**Calculated c-axis phonon-limited resistivity at 300 K, volume per atom and electron–phonon coupling constant across crystals of space group I4/mmm that contain silver**

We calculated the c-axis phonon-limited resistivity at 300 K, volume per atom and electron–phonon coupling constant of 10 crystals of space group I4/mmm that contain silver. The method was PBEsol, and the program was the unnamed code. The results fill the table below.

```
crystal	c-axis phonon-limited resistivity at 300 K (μΩ cm)	volume per atom (Å³)	electron–phonon coupling λ
Al4Ag	8	16.2	0.4
Al3Ag	7	16.4	0.5
AgAu3	3	16.9	0.2
Ag3Au	2	16.7	0.1
Cu3Ag	2	12.7	0.1
NiCu2Ag	2	12.4	0.1
InAg3	5	17.7	0.3
CuAg2	2	14.9	0.2
Ag3Sn	12	18.2	0.4
Zr2Ag	22	20.6	0.4
```

- At the top for volume per atom stands Zr2Ag, with 20.6 Å³. At the bottom stands NiCu2Ag, with 12.4 Å³.
- The volume per atom and the c-axis phonon-limited resistivity at 300 K tend to rise together. Where the volume per atom is larger, the c-axis phonon-limited resistivity at 300 K is usually higher too.
- The tendency does not hold for AgAu3 and Al4Ag. With 16.9 Å³ against 16.2 Å³, AgAu3 has the larger volume per atom, but with 3 μΩ cm against 8 μΩ cm, its c-axis phonon-limited resistivity at 300 K is lower.
- On average, the volume per atom is 13.3 Å³ for the 3 crystals that contain copper, and 17.5 Å³ for the others.